## Results for crystals of three elements: minimum direct gaps

This table gives the minimum direct gaps for 10 crystals of three elements. The values come from calculations with r2SCAN0+D4, done in the unnamed plane-wave code. These calculations start from structures relaxed with PBE. The mean atomic mass in the table was not calculated. It is taken from the formula.

<table>
<tr><th>crystal</th><th>structure</th><th>minimum direct gap (eV)</th><th>mean atomic mass (u)</th></tr>
<tr><td>Li2ClF</td><td>P3m1</td><td>7.68</td><td>17</td></tr>
<tr><td>Mg3SeS2</td><td>P3m1</td><td>4.64</td><td>36</td></tr>
<tr><td>Al5As2P3</td><td>R3m</td><td>4.04</td><td>38</td></tr>
<tr><td>Al4Bi2O9</td><td>Pbam</td><td>5.08</td><td>45</td></tr>
<tr><td>Zn3SeS2</td><td>P3m1</td><td>3.44</td><td>57</td></tr>
<tr><td>ZnCd3O4</td><td>C2/m</td><td>2.09</td><td>58</td></tr>
<tr><td>Cd3SeS2</td><td>P3m1</td><td>2.45</td><td>80</td></tr>
<tr><td>In2AsP</td><td>P-4m2</td><td>1.47</td><td>84</td></tr>
<tr><td>In2SbP</td><td>P-4m2</td><td>0.98</td><td>96</td></tr>
<tr><td>Hg3SeS2</td><td>P3m1</td><td>0.65</td><td>124</td></tr>
</table>

- The minimum direct gap of Li2ClF is 7.68 eV, the largest in the table. The minimum direct gap of Hg3SeS2 is 0.65 eV, the smallest.
- The mean atomic mass and the minimum direct gap tend to move in opposite directions. Where the mean atomic mass is higher, the minimum direct gap is mostly smaller.
- Al4Bi2O9 and Mg3SeS2 go against this tendency. The mean atomic mass of Al4Bi2O9 is higher, 45 u against 36 u. Yet its minimum direct gap is larger, 5.08 eV against 4.64 eV.
- Along Zn3SeS2 3.44 eV, Cd3SeS2 2.45 eV, Hg3SeS2 0.65 eV, one element is replaced by the next one down its group. Each step lowers the minimum direct gap.